**Computed mean nearest-neighbour distance, elastic constant C12 and elastic constant C33 for a set of crystals of space group R-3m**

This table collects the calculated mean nearest-neighbour distance, elastic constant C12 and elastic constant C33 of 12 crystals of space group R-3m. UPET 0.3.1 serves for all calculations, which use PET-MAD-S 1.6.

| crystal | mean nearest-neighbour distance (Å) | C12 (GPa) | C33 (GPa) |
|---|---|---|---|
| Cs3RbI2Br2 | 3.68 | 5 | 12.19 |
| Pb6As3P | 2.95 | 36 | 41.52 |
| HgPbTe2 | 3.14 | 40 | 60.38 |
| ZnPb3Te4 | 3.14 | 45 | 68.47 |
| ZnPb3Se4 | 2.95 | 61 | 86.17 |
| Mg4AlIn3 | 3.04 | 35 | 90.46 |
| ZnPb3S4 | 2.84 | 73 | 105.19 |
| Li4InCuSn2 | 2.73 | 23 | 110.44 |
| La2CF | 2.66 | 41 | 113.70 |
| ScGaP2 | 2.59 | 73 | 180.95 |
| Zr2V2C3N | 2.19 | 320 | 434.32 |
| Mo2SiC | 2.26 | 132 | 442.03 |

A higher elastic constant C33 mostly goes with a smaller mean nearest-neighbour distance in this set. One exception is ZnPb3Te4: its elastic constant C33 is higher than that of Pb6As3P (68.47 GPa against 41.52 GPa), yet its mean nearest-neighbour distance is larger (3.14 Å against 2.95 Å). The table spans elastic constant C33 values between 12.19 GPa, for Cs3RbI2Br2, and 442.03 GPa, for Mo2SiC.